This table holds 20 films with (001) faces that contain palladium. Each row gives the density of states near the Fermi level, work function and net spin moment per atom, calculated with PBEsol in GPAW 26.7.0.

| crystal | crystal structure | film | DOS within 0.2 eV of the Fermi level (states/eV per atom) | work function (eV) | net moment per atom (μB) |
|---|---|---|---|---|---|
| Ni2PdPt(001) | – | 9 Å, Pt at the surface | 1.487 | 5.487 | 0.6 |
| Co2PdIr(001) | – | 9 Å, Ir at the surface | 1.409 | 5.469 | 1.1 |
| Co2PdPt(001) | – | 9 Å, Pt at the surface | 1.181 | 5.375 | 1.2 |
| Ni2Au5Pd3(001) | – | 12 Å, Ni at the surface | 1.131 | 5.257 | 0.1 |
| Ni5Pd(001) | P2/m | 12.2 Å | 1.748 | 5.208 | 0.6 |
| NiPd(001) | – | 9 Å, Pd at the surface | 1.486 | 4.992 | 0.5 |
| CoPd(001) | C2/m | 17.5 Å | 1.198 | 4.880 | 1.1 |
| Co2PdRh(001) | – | 9 Å, Rh at the surface | 1.259 | 4.867 | 1.3 |
| CoNi2Pd(001) | – | 9 Å, Co at the surface | 1.511 | 4.844 | 0.9 |
| Ni2CuPd(001) | – | 9 Å, Cu at the surface | 1.455 | 4.820 | 0.4 |
| Fe2CoPd(001) | Cmcm | 8.1 Å | 0.869 | 4.817 | 2.0 |
| Ni4Pd(001) | C2/m | 10.6 Å | 1.709 | 4.763 | 0.6 |
| Ni3Pd2(001) | Immm | 13.3 Å | 1.673 | 4.753 | 0.6 |
| Fe3NiPd(001) | – | 13 Å, Pd at the surface | 0.817 | 4.724 | 1.8 |
| Co4Ni2Pd3(001) | – | 12 Å, Ni at the surface | 1.390 | 4.600 | 1.1 |
| Co3Pd2(001) | C2/m | 8.2 Å | 1.157 | 4.519 | 1.3 |
| Co2Pd(001) | – | 12 Å, Co at the surface | 1.125 | 4.360 | 1.3 |
| Mn2AgPdAs2(001) | P-4m2 | 6.5 Å | 0.264 | 4.215 | 1.5 |
| Fe2Co4Pd3(001) | – | 12 Å, Fe at the surface | 1.233 | 3.968 | 1.6 |
| Mn2Co4Pd3(001) | – | 12 Å, Mn at the surface | 0.901 | 3.719 | 1.8 |

The table shows a trend. The density of states near the Fermi level is usually lower in crystals whose net spin moment per atom is larger. Ni2Au5Pd3(001) has a net spin moment per atom of 0.1 μB and a density of states near the Fermi level of 1.131 states/eV per atom. Co2PdIr(001) has a larger net spin moment per atom, 1.1 μB. Its density of states near the Fermi level, 1.409 states/eV per atom, is nonetheless higher. This pair goes against the trend. Another exception comes from Ni5Pd(001) and Ni2CuPd(001). The net spin moment per atom of Ni5Pd(001) is 0.6 μB, and that of Ni2CuPd(001) is 0.4 μB. So Ni5Pd(001) has the larger net spin moment per atom. Still, its density of states near the Fermi level of 1.748 states/eV per atom is higher than the 1.455 states/eV per atom of Ni2CuPd(001). The net spin moment per atom of Fe2CoPd(001) is 2.0 μB. This is the largest value here. The smallest value belongs to Ni2Au5Pd3(001), at 0.1 μB. The mean net spin moment per atom is 1.8 μB for the 3 crystals that contain iron and 0.9 μB for all others.